**Crystals that contain cadmium: volume per atom, minimum direct gap and formation energy**

Let us work through a set of 14 crystals that contain cadmium. Their volume per atom, minimum direct gap and formation energy were calculated with SIESTA 5.4.2 at the PBE level and are listed below.

| crystal | structure | volume per atom (Å³) | minimum direct gap (eV) | formation energy (eV/atom) |
|---|---|---|---|---|
| CdPbSeS | P6_3mc | 30.128 | 1.27 | -0.5331 |
| CdAs | Pbca | 24.877 | 0.40 | -0.0731 |
| Cd2SeS | Cm | 27.501 | 0.86 | -0.6500 |
| Zn2CdO3 | C2 | 13.742 | 0.31 | -1.3411 |
| ZnCdSe2 | P3m1 | 26.354 | 0.78 | -0.6032 |
| Mg2Cd2SeS3 | P3m1 | 25.911 | 1.28 | -1.0258 |
| ZnCdW2O8 | P2 | 12.344 | 2.91 | -1.9018 |
| CdBiS2Br | C2/m | 25.586 | 1.71 | -0.7510 |
| Mg2Cd2Te3Se | Fmm2 | 33.814 | 1.39 | -0.7033 |
| TaCd2BiO6 | R-3 | 14.189 | 2.01 | -1.8386 |
| ZnCd3Se4 | P2_1 | 27.786 | 0.81 | -0.5998 |
| ZnCd4Te3S2 | R3m | 30.918 | 0.17 | -0.4678 |
| Zn3Cd3Se2S4 | P3m1 | 23.904 | 0.82 | -0.7228 |
| CdPtCl6 | R-3 | 23.058 | 1.30 | -0.8447 |

The largest volume per atom in the table belongs to Mg2Cd2Te3Se (33.814 Å³). The smallest belongs to ZnCdW2O8 (12.344 Å³). Comparing the columns, crystals with a larger volume per atom mostly have a higher formation energy as well. A departure from this is found for Mg2Cd2Te3Se and CdAs. Although the volume per atom of Mg2Cd2Te3Se is larger (33.814 Å³ versus 24.877 Å³), its formation energy is lower (-0.7033 eV/atom versus -0.0731 eV/atom). Among the crystals, 3 contain oxygen. Their volume per atom averages 13.425 Å³, and that of the other crystals averages 27.258 Å³. These calculations say nothing about whether each crystal can be made, and a few exist only on paper.